The table lists the lattice parameter b and band gap of 19 crystals of space group Pm that contain selenium, all calculated with PBE in CP2K. Compared with measured band gaps, those from PBE are usually too small.

```
crystal        b (Å)  band gap (eV)
Sc3BiTe4Se2    4.140           0.88
Zn8Te3Se2S3    4.118           0.79
Zr3HfSe8       3.936           0.66
ZnCd3Se2S2     4.194           0.58
Cd4Se3S        4.342           0.58
BiSb3Te4Se2    4.279           0.42
Sc2BiSbTe4Se2  4.179           0.41
Bi2Sb2Te5Se    4.372           0.39
Sb2As2Te5Se    4.193           0.37
Cd8Te3Se2S3    4.453           0.34
Cd8Te5Se3      4.587           0.23
Cd3HgSe2S2     4.316           0.23
ZnCd2HgSe3S    4.260           0.16
TaNb3Se6       3.448           0.00
Cd2Hg2Se3S     4.363           0.00
Cd2Hg2TeSeS2   4.392           0.00
PdPtTe2Se2     3.968           0.00
Hg8Te3Se2S3    4.480           0.00
Cu2SeS3        3.672           0.00
```

The lattice parameter b ranges from 3.448 Å for TaNb3Se6 to 4.587 Å for Cd8Te5Se3. The lattice parameter b does not follow the band gap in any clear way within this set. Among the 8 crystals that contain cadmium, the mean lattice parameter b is 4.363 Å. The other crystals give a mean of 4.071 Å. Changing one element down its group gives the series Zn8Te3Se2S3 4.118 Å, Cd8Te3Se2S3 4.453 Å, Hg8Te3Se2S3 4.480 Å, in which the lattice parameter b rises at each step.